For 8 crystals of three elements, the density and bulk modulus were computed at the PBEsol level with the unnamed code. The table gives the results.

| crystal | structure | density (g/cm³) | bulk modulus (GPa) |
|---|---|---|---|
| TaVN2 | P-6 | 10.48 | 318.05 |
| HfTi4N4 | I4/m | 7.31 | 248.73 |
| Ti3Co4Rh | R-3m | 8.15 | 213.51 |
| ThAl4C4 | I4/m | 5.78 | 169.77 |
| Lu2Si2O7 | C2/m | 6.26 | 154.04 |
| InAuSn | R-3m | 9.93 | 75.11 |
| Si3Ge2Sn3 | R3m | 4.69 | 61.92 |
| SrMgSi | P-6m2 | 2.88 | 38.47 |

No crystal in the table exceeds the bulk modulus of TaVN2, and none falls below that of SrMgSi. As the bulk modulus grows, the density tends to grow with it, though not in every case. HfTi4N4 and InAuSn go against this tendency. HfTi4N4 has the higher bulk modulus (248.73 GPa against 75.11 GPa), yet its density, 7.31 g/cm³, is lower than that of InAuSn, 9.93 g/cm³. Crystals that contain silicon (3 in the table) reach a mean bulk modulus of 84.81 GPa, compared with 205.03 GPa for the rest.